Crystals of space group R-3, calculated band gap, density and maximum atomic spin moment

The table lists band gap, density and maximum atomic spin moment for 7 crystals of space group R-3. All values were calculated with PBE in GPAW 26.7.0.

```
crystal   band gap (eV)  density (g/cm³)  max. spin moment of an atom (μB)
FeCo3Se8          0.000            7.225                               0.7
FeCo3O8           0.000            6.114                               1.2
Cr2Te3            0.000            6.429                               3.0
FeCo3S8           0.000            4.919                               0.8
TiMnO3            1.307            4.561                               4.2
MnFeO3            0.000            5.277                               3.5
FeCo3Te8          0.000            8.337                               0.6
```

FeCo3Te8 and TiMnO3 mark the two ends of the density range. The value is 8.337 g/cm³ for FeCo3Te8 and 4.561 g/cm³ for TiMnO3. A higher density tends to go with a smaller maximum atomic spin moment. This is a tendency, not a strict rule. Compare Cr2Te3 with FeCo3S8. The density is 6.429 g/cm³ for Cr2Te3 and 4.919 g/cm³ for FeCo3S8. The maximum atomic spin moment is 3.0 μB for Cr2Te3 and 0.8 μB for FeCo3S8, so Cr2Te3 has the larger maximum atomic spin moment despite its higher density. Mean density: 5.317 g/cm³ for the 3 crystals that contain oxygen, 6.728 g/cm³ for the rest.

The band gaps here come from PBE. They are usually smaller than measured values. Volumes from PBE are usually slightly larger than measured. The densities are therefore slightly too low.